For this sheet I ran PW91 calculations in VASP 6.6.1 on 10 crystals that contain selenium. The table gives the resulting density and mean nearest-neighbour distance. The column of mean atomic mass needs no calculation, since the formula determines it.

\begin{tabular}{lrrrr}
\hline
crystal & structure & mean atomic mass (u) & density (g/cm³) & mean nearest-neighbour distance (Å) \\
\hline
ZnCdSeS & R3m & 72.21 & 4.84 & 2.44 \\
OsSe2 & rutile & 116.06 & 9.20 & 2.47 \\
Mg3SeS2 & P3m1 & 36.00 & 2.47 & 2.48 \\
Mg2SeS & F-43m & 39.91 & 2.66 & 2.50 \\
MnCdSe2 & R3m & 81.32 & 4.88 & 2.58 \\
HfSe2 & P4\_2/nmc & 112.14 & 7.78 & 2.67 \\
HfRuSe4 & P4/mmm & 99.24 & 7.84 & 2.70 \\
Sr2TiNbSe6 & P4/mmm & 78.98 & 4.99 & 2.71 \\
SnPb2Se3 & P-3m1 & 128.34 & 7.30 & 3.07 \\
SnPbSe2 & P4/mmm & 120.96 & 6.96 & 3.07 \\
\hline
\end{tabular}

In most cases, the crystal with the higher mean atomic mass also has the higher density. One counterexample is SnPbSe2 compared with HfRuSe4. Its mean atomic mass is higher (120.96 u versus 99.24 u), while its density is lower (6.96 g/cm³ versus 7.84 g/cm³).

More room per atom makes SnPbSe2 the less dense crystal, even with its heavier atoms: the volume per atom is 28.879 Å³ for SnPbSe2 and 21.032 Å³ for HfRuSe4. In this table OsSe2 has the highest density, 9.20 g/cm³, and Mg3SeS2 the lowest, 2.47 g/cm³.

With PW91, volumes usually come out slightly larger than measured, which makes the densities slightly too low.